Using PET-OMat-S within UPET 0.3.1, we calculated the volume per atom and density of 11 crystals that contain oxygen. The results are collected in the table.

```
crystal           structure  volume per atom (Å³)  density (g/cm³)
La2ScTiO6            P4/mmm                12.970            5.974
Ba2CoWO6              Fm-3m                13.939            7.308
La2MgTiO6               R-3                12.420            5.963
ZrHfO4                P-4m2                11.400            8.101
CaRuO3     cubic perovskite                12.004            5.233
InCuO2             P6_3/mmc                14.240            6.133
TiSn3O8                C2/m                12.142            6.063
Li2AlNiO4              C2/m                 8.457            4.014
MgVAsO6                  Cm                13.206            3.439
LiNbWO6                  R3                12.226            5.730
Li5AsO                F-43m                15.441            1.930
```

No consistent trend connects the volume per atom with the density in the present data. Dividing the mean atomic mass, in u, by the volume per atom, in Å³, and multiplying by 1.6605 gives the density in g/cm³. The comparison of La2ScTiO6 with MgVAsO6 is instructive: the volume per atom is practically equal (12.970 Å³ versus 13.206 Å³), while the density differs clearly (5.974 g/cm³ versus 3.439 g/cm³). Of all entries, Li5AsO shows the largest volume per atom, 15.441 Å³, whereas the volume per atom of Li2AlNiO4, 8.457 Å³, is the smallest.